We ran SevenNet-0 calculations in SevenNet for 11 crystals of space group C2 that contain oxygen. The table shows the resulting density and volume per atom.

| crystal | density (g/cm³) | volume per atom (Å³) |
|---|---|---|
| Ti2SiO6 | 2.245 | 18.066 |
| ZrSi2O6 | 2.634 | 17.048 |
| HfSi3O8 | 2.855 | 18.940 |
| HfSi2SnO8 | 3.121 | 21.343 |
| SiGe3O8 | 3.325 | 15.562 |
| LiScAs2O7 | 3.642 | 13.004 |
| Hf3GeO8 | 3.645 | 27.944 |
| LaScSi2O7 | 4.064 | 13.075 |
| Na3Li2ReO6 | 4.505 | 11.214 |
| Li4TaNb2BiO12 | 5.111 | 12.922 |
| Li4YTaO6 | 5.172 | 10.531 |

Where the volume per atom is larger, the density is usually lower. An example against the trend: Hf3GeO8 has a volume per atom of 27.944 Å³, ZrSi2O6 one of 17.048 Å³. The density of Hf3GeO8 is 3.645 g/cm³, which is higher than 2.634 g/cm³ for ZrSi2O6. Density is the mean atomic mass divided by the volume per atom. For Hf3GeO8, the volume per atom is larger than for ZrSi2O6. But the mean atomic mass is also larger: 61 u against 27 u. That difference in mass is why Hf3GeO8 ends up denser. The comparison of HfSi2SnO8 with Ti2SiO6 gives one more exception. Here HfSi2SnO8 has the larger volume per atom of the two, at 21.343 Å³ compared with 18.066 Å³. But HfSi2SnO8 has a higher density, at 3.121 g/cm³ compared with 2.245 g/cm³ for Ti2SiO6. Ti2SiO6 packs its atoms into less space than HfSi2SnO8 does. It is still the less dense of the two. The atoms of HfSi2SnO8 average 40 u, compared with 24 u for Ti2SiO6. The heavier atoms are the whole reason HfSi2SnO8 is denser. 3 crystals in the table contain hafnium. Their mean volume per atom is 22.742 Å³, compared with 13.928 Å³ for the remaining ones. Hf3GeO8 has the largest volume per atom here (27.944 Å³). Li4YTaO6 has the smallest (10.531 Å³). Compare LiScAs2O7 and Li4TaNb2BiO12. The volume per atom is almost equal (13.004 Å³ and 12.922 Å³). The density is clearly different (3.642 g/cm³ and 5.111 g/cm³).